### Computed estimated Vickers hardness, bulk modulus and Poisson's ratio in crystals that contain boron

I ran PBEsol calculations in VASP 6.6.1 for 9 crystals that contain boron, and the table gives the resulting estimated Vickers hardness, bulk modulus and Poisson's ratio.

```
crystal   structure  estimated Vickers hardness (GPa)  bulk modulus (GPa)  Poisson's ratio
GaInBN3        Imm2                              15.3               206.1            0.289
AlBN2          P3m1                              21.4               253.1            0.264
GaBSbP         P3m1                               9.8                91.5            0.212
In2BAsP2       Imm2                               6.7                80.4            0.266
AlGaB2N4       P3m1                              21.1               249.2            0.264
AlB3As4        Amm2                              12.1               110.7            0.208
B3AsPN         P3m1                              13.9               180.6            0.282
InBAsP          R3m                               6.8                82.0            0.267
B4Sb3As       P-43m                              14.0               112.7            0.177
```

Of all the crystals in the table, AlBN2 came out with the highest bulk modulus, 253.1 GPa, while In2BAsP2 came out with the lowest bulk modulus, 80.4 GPa. There was a general tendency for a higher estimated Vickers hardness to go with a higher bulk modulus. One exception was B4Sb3As: its estimated Vickers hardness was higher than that of B3AsPN (14.0 GPa against 13.9 GPa), yet its bulk modulus was lower (112.7 GPa against 180.6 GPa). For the 4 crystals that contain nitrogen, the bulk modulus averaged 222.2 GPa, compared with 95.5 GPa for the remaining ones.